The table below lists the mean nearest-neighbour distance, Young's modulus, minimum optical phonon frequency and bulk modulus of 12 crystals that contain lead. All values were calculated with PET-OMat-S in UPET.

| crystal | structure | mean nearest-neighbour distance (Å) | Young's modulus (GPa) | min. optical phonon at Γ (cm⁻¹) | bulk modulus (GPa) |
|---|---|---|---|---|---|
| TiVPb2O6 | P4/mmm | 2.1283 | 151 | −164.3 | 164.76 |
| NiMoPb2O6 | Fm-3m | 2.1236 | 150 | −122.2 | 139.34 |
| CoWPb2O6 | Fm-3m | 2.1458 | 129 | −121.9 | 138.69 |
| SnPbO3 | cubic perovskite | 2.2346 | 201 | −114.1 | 144.15 |
| Pb4TeSe2S | P4/mmm | 3.0472 | 52 | −61.2 | 42.34 |
| Cu2PbS2 | I4/mmm | 2.5522 | 29 | −41.7 | 68.50 |
| Si5Pb | P-1 | 2.4064 | 100 | 29.5 | 68.11 |
| SiGe2Pb | Cm | 2.5125 | 72 | 33.6 | 48.88 |
| NbPbO3 | cubic perovskite | 2.2250 | 163 | 35.5 | 175.90 |
| Si6PbC | P1 | 2.1833 | 118 | 51.5 | 85.96 |
| Cd2GePbO6 | R3 | 2.0315 | 156 | 98.0 | 126.67 |
| Si4PbC5 | I-4m2 | 1.9426 | 337 | 105.6 | 176.70 |

Of the crystals in the table, Pb4TeSe2S has the largest mean nearest-neighbour distance, at 3.0472 Å, and Si4PbC5 has the smallest, at 1.9426 Å. The mean nearest-neighbour distance and the Young's modulus mostly move in opposite directions. A crystal with a larger mean nearest-neighbour distance usually has a lower Young's modulus. Comparing SnPbO3 with NiMoPb2O6 shows an exception. The mean nearest-neighbour distance of SnPbO3 is larger (2.2346 Å against 2.1236 Å), while its Young's modulus is higher (201 GPa against 150 GPa). The phonon table lists imaginary frequencies as negative numbers. A structure with one or more of them is not stable in the form shown.